## The change in volume per atom and distance to the site's neighbours of point defects in crystals that contain nitrogen

Below you will find 8 point defects in crystals that contain nitrogen. Their change in volume per atom and distance to the site's neighbours were calculated with PBEsol, and VASP 6.6.1 was the program used.

```
crystal  crystal structure                      defect  change in volume (%)  mean distance to neighbours (Å)
Mo2AlN            P6_3/mmc                       25% P                  4.07                            2.482
MgSiN2               I-42d                    12.5% Al                  1.49                            1.873
TaMo3N4              P-6m2                       25% C                  1.41                            2.190
Al5GaN6               P31m   C-doped, cell of 36 atoms                  0.99                            1.959
HfGe5N8                I-4  Ga-doped, cell of 28 atoms                  0.72                            1.957
BN             zinc blende   C-doped, cell of 54 atoms                  0.56                            1.578
Al2AsN                  Cm  Ga-doped, cell of 32 atoms                  0.09                            1.990
Hf4NbN5               R-3m                    8.33% Ta                 −0.57                            2.243
```

A quick scan shows that the change in volume per atom ranges from −0.57 % for Hf4NbN5 with 8.33% Ta up to 4.07 % for Mo2AlN with 25% P. In this set of crystals, the distance to the site's neighbours does not tell us much about the change in volume per atom. The two show no clear connection.